Below are 11 crystals of space group P3m1 with their mean nearest-neighbour distance, formation energy and density. The values come from calculations with SevenNet-0+D3(BJ), run in SevenNet. The mean atomic mass comes from the chemical formula, not from the calculations.

| crystal | mean nearest-neighbour distance (Å) | formation energy (eV/atom) | mean atomic mass (u) | density (g/cm³) |
|---|---|---|---|---|
| ScAlInN3 | 2.1726 | -1.01 | 38.1 | 5.87 |
| AlGa3In2N6 | 1.9645 | -0.50 | 45.8 | 6.01 |
| Cd2H2BrClO2 | 1.7477 | -1.18 | 46.8 | 4.92 |
| GaInN2 | 2.0038 | -0.25 | 53.1 | 6.50 |
| Al4Te2SeS | 2.5006 | -0.48 | 59.3 | 3.77 |
| Cd2PCl | 2.5366 | -0.38 | 72.8 | 4.30 |
| Ga7InSe8 | 2.4847 | -0.56 | 77.2 | 5.05 |
| AlGa3Sb2As2 | 2.5017 | -0.20 | 78.7 | 5.12 |
| Ga4Te2SeS | 2.4799 | -0.44 | 80.6 | 5.11 |
| WMoSe2S2 | 2.4517 | -0.85 | 83.6 | 7.41 |
| In4Te2SeS | 2.7243 | -0.38 | 103.2 | 5.42 |

In4Te2SeS has the largest mean nearest-neighbour distance in the table, 2.7243 Å. Cd2H2BrClO2 has the smallest mean nearest-neighbour distance, 1.7477 Å. Crystals with a higher mean atomic mass mostly have a larger mean nearest-neighbour distance too. WMoSe2S2 and Cd2PCl go against this. The mean atomic mass of WMoSe2S2 is higher, 83.6 u against 72.8 u. Yet its mean nearest-neighbour distance is smaller, 2.4517 Å against 2.5366 Å. The mean nearest-neighbour distance shows no steady trend along Al4Te2SeS 2.5006 Å, Ga4Te2SeS 2.4799 Å, In4Te2SeS 2.7243 Å, where one element moves down its group.